The following table holds results for 6 crystals with the rock-salt structure, namely their Young's modulus, formation energy, longitudinal speed of sound and elastic constant C11. These were computed with AM05 in SIESTA.

| crystal | Young's modulus (GPa) | formation energy (eV/atom) | longitudinal speed of sound (km/s) | C11 (GPa) |
|---|---|---|---|---|
| ZrN | 408 | -2.09 | 8.136 | 590.68 |
| YP | 155 | -1.69 | 6.196 | 219.20 |
| YAs | 137 | -1.62 | 5.272 | 202.09 |
| YSb | 97 | -1.21 | 4.421 | 167.19 |
| YBi | 86 | -0.95 | 3.624 | 149.80 |
| SnTe | 76 | -0.30 | 3.683 | 134.15 |

The highest formation energy in the table belongs to SnTe (-0.30 eV/atom), and the lowest to ZrN (-2.09 eV/atom). The two orders are mirror images: the sequence by formation energy is the sequence by elastic constant C11 read backwards.